This section reports calculated values of the gap between filled and empty levels and maximum atomic spin moment for 7 point defects in crystals that contain fluorine. All calculations were carried out in Quantum ESPRESSO at the PBE+D3(BJ) level.

```
crystal  crystal structure                                     defect  gap between filled and empty levels (eV)  max. spin moment of an atom (μB)
PbF4                I4/mmm  F vacancy (1-fold site), cell of 24 atoms                                     0.000                               0.2
BiF5                  I4/m               Bi vacancy, cell of 23 atoms                                     0.045                               0.1
SbOF                  Pnma                  S-doped, cell of 24 atoms                                     0.204                               0.4
SbAsF6                  Pm                 Ge-doped, cell of 32 atoms                                     0.420                               0.1
AsPN2F4                 Cm                  O-doped, cell of 24 atoms                                     0.680                               0.1
KNaGeF6              F-43m                                    16.7% O                                     0.787                               0.8
BaSnF4              P4/nmm                 Ga-doped, cell of 24 atoms                                     0.833                               0.1
```

The maximum atomic spin moment and the gap between filled and empty levels do not appear to be related in any systematic way for these crystals. Among the entries, Ga-doped BaSnF4 has the largest gap between filled and empty levels, at 0.833 eV, and the F vacancy in PbF4 has the smallest gap between filled and empty levels, at 0.000 eV.